For 10 films with (100) faces we calculated minimum direct gap, electron affinity and ionisation energy with PBE, using VASP, and collected the results in the table.

| crystal | crystal structure | film | minimum direct gap (eV) | electron affinity (eV) | ionisation energy (eV) |
|---|---|---|---|---|---|
| LaLuS3(100) | P2_1/m | 6.9 Å | 2.377 | 3.151 | 5.436 |
| SrSnO3(100) | Pnma | 8.7 Å | 1.369 | 4.615 | 5.983 |
| Li3PSe4(100) | I-42m | 8.9 Å | 1.268 | 4.154 | 5.405 |
| GaPO4(100) | I-4 | 7.5 Å | 3.035 | 5.431 | 8.456 |
| Cd3Te2S(100) | I-4m2 | 9.1 Å | 1.160 | 4.196 | 5.356 |
| As2Te3(100) | C2/m | 13.9 Å | 0.668 | 4.284 | 4.803 |
| BaZnPF(100) | P4/nmm | 6.3 Å | 0.952 | 2.889 | 3.718 |
| Si3Pb2C5(100) | C2 | 3.7 Å | 0.502 | 3.658 | 4.023 |
| Ga2In3P5(100) | I-4m2 | 4.1 Å | 1.382 | 3.940 | 5.322 |
| Na2MgZnSb2(100) | – | 9 Å, Mg at the surface | 0.319 | 3.117 | 3.436 |

No crystal here exceeds the minimum direct gap of GaPO4(100), which is 3.035 eV, and none falls below that of Na2MgZnSb2(100), which is 0.319 eV. The ionisation energy and the minimum direct gap tend to rise together: a higher ionisation energy usually comes with a larger minimum direct gap. An exception appears with Li3PSe4(100) (ionisation energy 5.405 eV, minimum direct gap 1.268 eV) and Ga2In3P5(100) (ionisation energy 5.322 eV, minimum direct gap 1.382 eV): the crystal with the higher ionisation energy, Li3PSe4(100), has the smaller minimum direct gap.